## Point defects in crystals that contain magnesium: outward shift of the neighbours and maximum shift of a host atom

The following table contains calculated outward shift of the neighbours and maximum shift of a host atom for 20 point defects in crystals that contain magnesium. The calculations used SevenNet-l3i5 as implemented in SevenNet 0.13.0.

\begin{tabular}{lrrrr}
\hline
crystal & crystal structure & defect & mean outward shift of neighbours (Å) & max. shift of a host atom (Å) \\
\hline
MgSiAs2 & I-42d & As vacancy, cell of 31 atoms & -0.37 & 0.575 \\
MgZn5O6 & Cm & Zn vacancy (site 5 of 5), cell of 35 atoms & 0.25 & 0.423 \\
Mg2ZnO3 & I4/mmm & O vacancy (next to 5 Mg and 1 Zn), +0.75\% biaxial strain in the (001) plane, cell of 29 atoms & -0.01 & 0.412 \\
RbMgF3 & P6\_3/mmc & F vacancy (site 2 of 2), cell of 29 atoms & 0.28 & 0.316 \\
MgAlGaO4 & Imma & O vacancy (next to 1 Al, 2 Ga and 1 Mg), cell of 27 atoms & -0.13 & 0.299 \\
MgZnO2 & Cm & O vacancy (site 2 of 8), cell of 31 atoms & -0.08 & 0.286 \\
Mg5ZnO6 & Amm2 & Mg vacancy (site 2 of 5), cell of 47 atoms & 0.19 & 0.248 \\
Mg3Zn2CdO6 & Pm & Cd-on-Mg antisite (site 1 of 3), cell of 24 atoms & 0.17 & 0.227 \\
MgZnCd2O4 & Pm & Zn-on-Cd antisite (site 1 of 2), cell of 32 atoms & -0.18 & 0.213 \\
MgMnGe & P4/nmm & Ge-on-Mn antisite, cell of 24 atoms & 0.04 & 0.200 \\
MgZn2Cd3O6 & P3m1 & Cd-on-Mg antisite, cell of 48 atoms & 0.17 & 0.192 \\
Mg4TeSeS2 & P3m1 & Se-on-Te antisite, cell of 32 atoms & -0.14 & 0.181 \\
BaSrMgTeO6 & F-43m & Te vacancy, cell of 39 atoms & 0.09 & 0.179 \\
MgF2 & P4\_2/mnm & Mg vacancy, cell of 23 atoms & 0.15 & 0.158 \\
KMgP & P4/nmm & Mg vacancy, cell of 23 atoms & 0.16 & 0.157 \\
MgScB4 & Pmmm & B vacancy (site 2 of 2), cell of 23 atoms & 0.15 & 0.150 \\
MgZnCdO3 & P-3m1 & O vacancy (next to 6 Mg), cell of 47 atoms & 0.14 & 0.139 \\
KMgF3 & cubic perovskite & K vacancy, cell of 34 atoms & 0.06 & 0.066 \\
MgAu & CsCl type & Au-on-Mg antisite, cell of 32 atoms & 0.05 & 0.064 \\
Mg3TeC & Pm-3m & C vacancy, cell of 39 atoms & 0.05 & 0.047 \\
\hline
\end{tabular}

In this table the outward shift of the neighbours and the maximum shift of a host atom show no clear relation.